In the table below are the density and volume per atom of 14 crystals with the zinc-blende structure. These values were not taken from elsewhere but calculated by us with BLYP+D3(BJ) in VASP 6.6.1. Unlike the other columns, the mean atomic mass was not calculated but taken from the formula of each crystal.

```
crystal	density (g/cm³)	volume per atom (Å³)	mean atomic mass (u)
NdTe	4.85	46.6	135.92
SnTe	4.45	46.0	123.16
HgTe	7.65	35.6	164.09
HgSe	7.72	30.1	139.78
GaSb	5.50	28.9	95.74
InAs	5.48	28.8	94.87
AlHg	6.81	27.8	113.79
PtTe	9.99	26.8	161.34
GaAs	5.22	23.0	72.32
GaP	4.12	20.3	50.35
HfN	10.95	14.6	96.25
MgO	2.86	11.7	20.15
GaN	5.95	11.7	41.87
AlN	3.29	10.3	20.49
```

Among these crystals, HfN has the highest density, at 10.95 g/cm³, while MgO has the lowest, at 2.86 g/cm³. As the density becomes higher, the mean atomic mass generally becomes higher as well, though a few crystals may depart from this pattern. The comparison between GaN and SnTe runs the other way. Although the density of GaN is higher, at 5.95 g/cm³ against 4.45 g/cm³, its mean atomic mass is lower, at 41.87 u against 123.16 u. Density is the mean atomic mass divided by the volume per atom, so SnTe can have heavier atoms than GaN and still be less dense if they occupy enough space. This is the case here, with a volume per atom of 46.0 Å³ for SnTe compared with 11.7 Å³ for GaN. A further exception appears in the comparison of GaSb with NdTe, where the higher density belongs to GaSb (5.50 g/cm³ as opposed to 4.85 g/cm³) even though the mean atomic mass of GaSb, 95.74 u, is lower than that of NdTe, 135.92 u. The comparison between NdTe and GaSb is decided by the space each atom occupies. The atoms of NdTe are heavier, but with a volume per atom of 46.6 Å³ against 28.9 Å³ they are spread out enough that NdTe ends up the less dense crystal, since density is the mean atomic mass divided by the volume per atom. For the series GaN 5.95 g/cm³, GaP 4.12 g/cm³, GaAs 5.22 g/cm³, GaSb 5.50 g/cm³, in which one element is exchanged for heavier members of its group, the density changes direction along the way.